The Poisson's ratio, mean nearest-neighbour distance, Young's modulus and transverse speed of sound reported here for 8 crystals of space group P4/mmm that contain nickel are calculated values. They were obtained with GPAW, using PBEsol.

| crystal | Poisson's ratio | mean nearest-neighbour distance (Å) | Young's modulus (GPa) | transverse speed of sound (km/s) |
|---|---|---|---|---|
| CoNiSn2 | 0.4250 | 2.695 | 62 | 1.500 |
| Al2NiCu | 0.3037 | 2.502 | 179 | 3.404 |
| SrNiO2 | 0.2642 | 2.069 | 184 | 3.513 |
| ZnNi | 0.3186 | 2.483 | 190 | 2.830 |
| AlNi | 0.3051 | 2.482 | 204 | 3.595 |
| Al2NiRh | 0.3078 | 2.519 | 218 | 3.424 |
| CoNi | 0.2815 | 2.430 | 313 | 3.618 |
| NiIr | 0.2949 | 2.569 | 381 | 2.945 |

Of the crystals listed, CoNiSn2 has the largest mean nearest-neighbour distance (2.695 Å) and SrNiO2 the smallest mean nearest-neighbour distance (2.069 Å). In general, a larger mean nearest-neighbour distance is accompanied by a lower transverse speed of sound. An exception to this trend is Al2NiRh: its mean nearest-neighbour distance is larger than that of ZnNi (2.519 Å vs 2.483 Å), yet its transverse speed of sound is higher (3.424 km/s vs 2.830 km/s).